# Point defects in crystals that contain germanium compared by distance to the site's neighbours and change in volume per atom

The table lists distance to the site's neighbours and change in volume per atom for 18 point defects in crystals that contain germanium. All values were calculated with PBE in the unnamed plane-wave code.

| crystal | crystal structure | defect | mean distance to neighbours (Å) | change in volume (%) |
|---|---|---|---|---|
| Si2GeSnC2 | P3m1 | 25% Bi | 2.591 | 4.45 |
| ZrCo6Ge6 | P6/mmm | Pb-doped, cell of 39 atoms | 2.581 | 2.17 |
| Sc2GeTe4 | I-4m2 | In-doped, cell of 35 atoms | 3.066 | 1.27 |
| Si4GeSn3 | Cm | As-doped, cell of 32 atoms | 2.575 | 0.40 |
| CoNiSi3Ge | R3m | Mn-doped, cell of 24 atoms | 2.363 | 0.37 |
| Ge4Te3S | Cm | Cl-doped, cell of 32 atoms | 2.874 | 0.34 |
| Si6GeC5 | Cm | 5.56% Ga | 1.981 | 0.33 |
| NiPtSiGe | Pm | Zn-doped, cell of 32 atoms | 2.685 | 0.32 |
| Si7Ge6Sn | R3m | P-doped, cell of 42 atoms | 2.457 | 0.14 |
| Si2GeSn | Pm | 12.5% Pb, +1.5% biaxial strain in the (010) plane | 2.676 | 0.12 |
| Co2Ni2Si7Ge | Fmm2 | Cu-doped, cell of 24 atoms | 2.449 | 0.10 |
| Si3Ge | P3m1 | 25% As | 2.455 | -0.01 |
| GeSn7 | P-43m | Ga-doped, cell of 32 atoms | 2.713 | -0.17 |
| WGe | P2_13 | 6.25% P | 2.842 | -0.49 |
| Ti3NbSi2Ge2 | Pm | Cu-doped, cell of 32 atoms | 2.796 | -0.87 |
| Li2GeO3 | Cmc2_1 | Si-doped, cell of 36 atoms | 1.664 | -1.35 |
| Si3Ge10Sn3 | Imm2 | Mn-doped, cell of 32 atoms | 2.476 | -1.58 |
| Ge | R-3 | 6.25% Mn, +2.4% biaxial strain in the (0001) plane | 2.550 | -3.66 |

Compare the two ends. Si2GeSnC2 with 25% Bi shows the largest change in volume per atom, 4.45 %. Ge with 6.25% Mn shows the smallest change in volume per atom, -3.66 %. Compare change in volume per atom with distance to the site's neighbours. No clear pattern emerges in this table.